For 11 crystals that contain sulfur, I calculated the formation energy and effective electron mass with rev-vdW-DF2 in VASP, and the results are in the table below. As for the mean atomic mass, that is taken from the formula rather than calculated.

```
crystal             mean atomic mass (u)  formation energy (eV/atom)  electron mass (mₑ)
AgCSN (P2_1/m)                      41.5                        0.24                0.58
Ge7SnSe6S2 (Pm)                     72.8                       -0.31                0.24
Mo4Te7S (Cm)                       109.1                       -0.33                0.61
SnPbTeS (Pmn2_1)                   121.4                       -0.42                0.22
W3MoTe3SeS4 (Pm)                   103.1                       -0.58                0.54
Ga3In5S8 (P3m1)                     65.0                       -0.63                0.15
PbS (rock salt)                    119.6                       -0.66                0.15
CuBiSCl2 (Cmcm)                     75.1                       -0.74                0.42
Bi2SeSCl2 (Pmc2_1)                 100.0                       -0.76                0.40
Hg3Bi2S2Cl8 (C2/m)                  91.2                       -0.84                1.53
Hf2PtS6 (C2/m)                      82.7                       -1.27                1.13
```

In terms of formation energy, the range runs from -1.27 eV/atom for Hf2PtS6 up to 0.24 eV/atom for AgCSN. For these crystals, the formation energy does not follow the effective electron mass in any obvious way.